Table of change in volume per atom and density of states near the Fermi level, point defects in crystals that contain titanium

Here are change in volume per atom and density of states near the Fermi level of 12 point defects in crystals that contain titanium. Every number comes from an r2SCAN+D3(BJ) calculation in VASP.

| crystal | crystal structure | defect | change in volume (%) | DOS within 0.4 eV of the Fermi level (states/eV per atom) |
|---|---|---|---|---|
| ZrHfTi2Se8 | P3m1 | 12.5% P | -2.31 | 0.242 |
| TiMoTe2Se2 | P3m1 | P-doped, cell of 24 atoms | -1.19 | 0.300 |
| HfTiSe4 | P-3m1 | 6.25% Cl | -1.03 | 0.343 |
| TiTe2 | CdI2 type | Se-doped, cell of 27 atoms | -0.80 | 0.448 |
| HfTi4Se7S3 | P3m1 | 16.7% P | -0.66 | 0.244 |
| TiSn2S6 | P-31m | 16.7% Sb | -0.04 | 0.165 |
| ZrTiPt2Te8 | P2/m | 6.25% Bi | 0.48 | 0.414 |
| TiPt3Se7S | Pm | 14.3% Br | 0.75 | 0.313 |
| TiSe2 | CdI2 type | Bi-doped, cell of 27 atoms | 1.03 | 0.365 |
| TiSn2Se3S3 | P3m1 | 12.5% Bi | 1.09 | 0.139 |
| TiMoSe4 | P-6m2 | Al-doped, cell of 24 atoms | 1.98 | 0.510 |
| TiCl3 | R-3 | 25% Sn | 12.40 | 0.276 |

Of all entries, Al-doped TiMoSe4 has the highest density of states near the Fermi level, at 0.510 states/eV per atom. TiSn2Se3S3 with 12.5% Bi has the lowest, at 0.139 states/eV per atom. There is no discernible trend of density of states near the Fermi level with change in volume per atom among these entries. Splitting the table, the 4 crystals that contain sulfur average 0.215 states/eV per atom in density of states near the Fermi level, against 0.362 states/eV per atom for all others.